Density of states near the Fermi level, lattice parameter c and density for a set of crystals of space group Pm that contain germanium

Calculated with optB88-vdW in VASP, the density of states near the Fermi level, lattice parameter c and density of 9 crystals of space group Pm that contain germanium are collected in the table below.

```
crystal	DOS within 0.2 eV of the Fermi level (states/eV per atom)	c (Å)	density (g/cm³)
Ni4Si3Ge	0.307	5.7164	6.4
NiPd2PtGe4	0.343	6.1945	9.7
PdPt3Si3Ge	0.264	6.0907	11.1
Pd2PtRuGe4	0.329	6.3577	10.0
Pd2PtIrGe4	0.324	6.2697	11.1
NiPtSiGe	0.369	6.0309	9.9
CoPd2PtGe4	0.357	6.2313	9.8
Pd3PtSi2Ge2	0.260	6.2074	9.2
Si3Ge2SnC2	0.275	8.2867	4.7
```

Of all entries, Si3Ge2SnC2 has the largest lattice parameter c at 8.2867 Å, while Ni4Si3Ge has the smallest at 5.7164 Å. Sorting by density of states near the Fermi level does not bring the lattice parameters c into any recognisable pattern.